### Table of formation energies for crystals of space group P-1

Here we compare 14 crystals of space group P-1. We calculate their formation energies with r2SCAN, using the unnamed plane-wave code. We obtain the mean atomic mass from the formula alone, not from the calculations.

```
crystal      mean atomic mass (u)  formation energy (eV/atom)
Na4CuPdF8                   29.57                      -2.404
NbAlO4                      30.65                      -2.985
SiGe2SnO8                   35.00                      -2.030
KLi3PbO4                    36.79                      -1.684
RuP3                        48.50                      -0.608
Na3Y3Se2S4                  51.82                      -2.113
TaNb2WO8                    56.55                      -2.564
ZrHfSi4                     63.68                      -0.613
Y2Sc4As3Te3                 80.43                      -1.598
TaNbV2Se8                   83.96                      -0.802
CaCuAuSn2                  107.60                      -0.418
TiTa8NbMo2                 148.36                      -0.052
ZrTa8Nb                    163.17                       0.061
TaW12Mo                    177.36                      -0.037
```

On the whole, the crystals with the higher mean atomic mass also have the higher formation energy. Compare TaNb2WO8 and SiGe2SnO8. The mean atomic mass of TaNb2WO8 is higher, 56.55 u against 35.00 u, but its formation energy is lower: -2.564 eV/atom against -2.030 eV/atom. Compare also Y2Sc4As3Te3 and RuP3: the mean atomic mass is 80.43 u for Y2Sc4As3Te3 and 48.50 u for RuP3, so Y2Sc4As3Te3 has the higher mean atomic mass. The formation energy, however, is lower for Y2Sc4As3Te3 (-1.598 eV/atom) than for RuP3 (-0.608 eV/atom). The 4 crystals that contain oxygen have a mean formation energy of -2.316 eV/atom, while the others average -0.858 eV/atom.